### Tabulated elastic constant C44, refractive index, Debye temperature and estimated Vickers hardness of crystals that contain nitrogen

Listed below are 8 crystals that contain nitrogen together with their elastic constant C44, refractive index, Debye temperature and estimated Vickers hardness. These values were obtained from LDA calculations in VASP 6.6.1.

```
crystal,structure,C44 (GPa),long-wavelength refractive index,elastic Debye temperature (K),estimated Vickers hardness (GPa)
GaN,zinc blende,161.53,2.39,627.5,17
GaN,wurtzite,96.34,2.38,631.4,17
InB3N4,P-43m,171.94,2.36,903.4,24
AlGa2N3,P3m1,98.63,2.29,694.9,17
GaAlN2,P3m1,100.93,2.24,739.0,18
Al5GaN6,P31m,110.04,2.16,852.9,18
BN,wurtzite,343.64,2.14,1931.5,61
AlN,wurtzite,115.62,2.12,930.1,19
```

A tendency is apparent: where the refractive index is higher, the Debye temperature is usually lower. One exception is InB3N4, compared with GaAlN2. Although the refractive index of InB3N4 is higher (2.36 against 2.24), its Debye temperature (903.4 K) is higher than that of GaAlN2 (739.0 K).

No monotonic trend in refractive index is seen down the group in the series BN 2.14, AlN 2.12, GaN (wurtzite) 2.38. A mean refractive index of 2.20 is obtained for the 4 crystals that contain aluminium, against 2.32 for all others. The refractive index ranges from 2.12 for AlN to 2.39 for GaN (zinc blende).